# The density and volume per atom of crystals that contain cadmium

For 8 crystals that contain cadmium, the density and volume per atom were calculated with MACE-MPA-0, using MACE 0.3.16. The table collects the results. The column of mean atomic masses is derived from the formulas rather than computed.

| crystal | structure | density (g/cm³) | mean atomic mass (u) | volume per atom (Å³) |
|---|---|---|---|---|
| Zn5CdO6 | P31m | 5.7 | 44.61 | 13.1 |
| GaCd2CuS4 | I-42m | 4.5 | 60.79 | 22.6 |
| ZnCd5Se3S3 | P3m1 | 4.9 | 80.04 | 27.1 |
| CdAg2SiSe4 | Ama2 | 5.2 | 84.01 | 26.6 |
| Cd2HgSeS2 | P3m1 | 5.6 | 94.75 | 27.9 |
| ZnCdTe2 | Cm | 5.4 | 108.25 | 33.2 |
| CdTe | P6_422 | 6.2 | 120.00 | 32.2 |
| GdCd | CsCl type | 8.2 | 134.83 | 27.1 |

The volume per atom ranges from 13.1 Å³ for Zn5CdO6 to 33.2 Å³ for ZnCdTe2. There is a tendency for the mean atomic mass to be higher in crystals whose volume per atom is larger. Compare ZnCdTe2 with GdCd: a larger volume per atom for ZnCdTe2 (33.2 Å³ against 27.1 Å³) comes with a lower mean atomic mass (108.25 u against 134.83 u). The volume per atom hardly separates CdAg2SiSe4 from GdCd (26.6 Å³ against 27.1 Å³). Their mean atomic masses, 84.01 u and 134.83 u, differ clearly. Some of the crystals listed exist only on paper. The calculations do not tell which of them can be made.